The table below lists the effective hole mass, density, formation energy and mean nearest-neighbour distance of 6 crystals of three elements. I calculated all values with PBE in VASP.

| crystal | structure | hole mass (mₑ) | density (g/cm³) | formation energy (eV/atom) | mean nearest-neighbour distance (Å) |
|---|---|---|---|---|---|
| NaBiS2 | I4_1/amd | 0.155 | 5.13 | −0.722 | 2.83 |
| Zn5Hg3S8 | P3m1 | 0.315 | 5.45 | −0.513 | 2.39 |
| Al4AsP3 | I2_12_12_1 | 0.319 | 2.66 | −0.591 | 2.40 |
| Ca2TeO | R-3m | 0.354 | 4.16 | −1.981 | 2.72 |
| Al5GaN6 | R32 | 0.504 | 3.91 | −1.102 | 1.91 |
| GdScO3 | P3m1 | 0.984 | 6.39 | −3.401 | 2.18 |

As a rule of thumb, the effective hole mass and the formation energy pull in opposite directions here: where the effective hole mass is larger, the formation energy tends to be lower. The tendency does not hold for Zn5Hg3S8 compared with NaBiS2. Although the effective hole mass of Zn5Hg3S8 is larger (0.315 mₑ against 0.155 mₑ), its formation energy, −0.513 eV/atom, is higher than the −0.722 eV/atom of NaBiS2. The highest formation energy in the table belongs to Zn5Hg3S8, at −0.513 eV/atom, and the lowest to GdScO3, at −3.401 eV/atom.